This table gives the phonon-limited resistivity at 300 K and Debye temperature of 15 crystals of two elements. Every value was computed with PBEsol using the unnamed code.

| crystal | structure | resistivity from phonons at 300 K (μΩ cm) | elastic Debye temperature (K) |
|---|---|---|---|
| Au3Pd | Cu3Au type | 2 | 174.28 |
| TaPt3 | Cu3Au type | 59 | 268.03 |
| Nb3Mo | Cmcm | 13 | 278.40 |
| CaLi | CsCl type | 7 | 281.61 |
| MgAg | CsCl type | 4 | 288.40 |
| ZnCu | NiAs type | 4 | 343.01 |
| TiW4 | R-3m | 6 | 354.71 |
| Nb3Sb | Pm-3n | 63 | 394.02 |
| SrSi2 | R-3m | 33 | 411.62 |
| PdRh2 | Immm | 10 | 435.75 |
| NbMo3 | Immm | 5 | 442.89 |
| NbMo5 | P4/mmm | 5 | 450.71 |
| AlMo | Cmmm | 8 | 474.46 |
| TaC | rock salt | 15 | 591.05 |
| NiB | Cmcm | 10 | 674.77 |

Sorted by phonon-limited resistivity at 300 K, the crystals fall in no recognizable order of Debye temperature. At 674.77 K, the Debye temperature of NiB is the highest listed. Au3Pd sits at the other end with 174.28 K.